### Crystals that contain boron: volume per atom, density and formation energy

VASP calculations with PBEsol gave the volume per atom, density and formation energy of the 17 crystals that contain boron set out in the table. The column of mean atomic mass comes from the chemical formula, not from the calculations.

```
crystal     structure  volume per atom (Å³)  density (g/cm³)  formation energy (eV/atom)  mean atomic mass (u)
AlGa4BSb6          Cm                 26.70             5.43                       0.044                  87.3
GaInBSb3         Imm2                 26.49             5.86                       0.236                  93.4
In4BSb2P3         R3m                 25.97             5.16                       0.217                  80.7
GaIn4BAs6          Cm                 24.51             5.58                      -0.046                  82.4
Al2GaBP4           Cm                 17.95             2.99                      -0.314                  32.3
BaSiBH           P3m1                 15.60             4.72                      -0.196                  44.3
ScAl2B5P8          Cm                 14.59             2.85                      -0.197                  25.0
B5As4P            R3m                 13.21             4.84                      -0.096                  38.5
V5PbB2         I4/mcm                 12.65             7.93                      -0.266                  60.4
B3AsP2           Imm2                 12.20             3.84                      -0.294                  28.2
Y2Sc3BN6         P3m1                 11.22             5.03                      -1.337                  34.0
AlIn2BN4          I-4                 11.11             6.04                      -0.553                  40.4
Al3B3P2N4          Cm                 10.68             3.00                      -0.710                  19.3
Fe5SiB2        I4/mcm                  9.36             7.29                      -0.422                  41.1
Co4Ni3PtB4       Amm2                  8.89            10.12                      -0.268                  54.2
Fe3NiB4            Pm                  7.71             7.26                      -0.429                  33.7
B4PN3            Amm2                  7.29             3.31                      -0.659                  14.5
```

On the whole, crystals with a larger volume per atom also have a higher formation energy. The tendency is not without exceptions. It does not hold for Y2Sc3BN6 against Co4Ni3PtB4: volume per atom 11.22 Å³ against 8.89 Å³, but formation energy -1.337 eV/atom against -0.268 eV/atom, so the formation energy of Y2Sc3BN6 is lower. Volume per atom hardly separates Y2Sc3BN6 from AlIn2BN4 (11.22 Å³ and 11.11 Å³), whereas formation energy does so clearly (-1.337 eV/atom and -0.553 eV/atom). Volume per atom runs from 7.29 Å³ for B4PN3 up to 26.70 Å³ for AlGa4BSb6.